Each row gives the calculated transverse speed of sound, elastic constant C44 and elastic constant C11 of one of 17 crystals that contain europium (MACE-MPA-0, MACE).

```
crystal            transverse speed of sound (km/s)  C44 (GPa)  C11 (GPa)
SrEuTeSe (R3m)                                2.132      32.33      69.90
EuAl2GaAs (P3m1)                              1.634      12.73      75.54
EuZnS2 (R-3m)                                 1.649      24.25      89.67
Eu2TeO (R-3m)                                 1.689      40.98      75.41
CaEu (WC type)                                1.619       7.52      32.31
Eu2ZnAl3 (R-3m)                               2.809      45.39     112.45
Eu3CdO4 (Pm-3m)                               2.590      50.64     182.36
SrEu3O4 (Pm-3m)                               2.817      58.36     170.18
Eu3In4Pd4 (I-43m)                             1.339      18.32      75.70
EuGdO2 (R3m)                                  2.205      33.49     117.97
EuTlSeS (R3m)                                 1.427      16.73      56.55
BaEu3O4 (Pm-3m)                               2.615      50.74     147.72
EuTiSO2 (P4/mmm)                              3.510      44.86     276.07
Eu3CoO4 (Pm-3m)                               2.783      52.62     204.52
NaEuGa6 (P4/mmm)                              1.916      26.22      62.23
EuZn2AsP (P3m1)                               2.294      28.31     118.11
EuS (rock salt)                               2.476      28.31     126.91
```

The transverse speed of sound mostly rises with the elastic constant C44: a higher elastic constant C44 tends to come with a higher transverse speed of sound. Compare Eu2TeO and EuZn2AsP: the elastic constant C44 is 40.98 GPa against 28.31 GPa, so higher for Eu2TeO, but the transverse speed of sound of Eu2TeO, 1.689 km/s, is lower than the 2.294 km/s of EuZn2AsP. BaEu3O4 and EuTiSO2 likewise run against the trend, since the elastic constant C44 of BaEu3O4 is higher, 50.74 GPa compared with 44.86 GPa, while its transverse speed of sound is lower, 2.615 km/s compared with 3.510 km/s.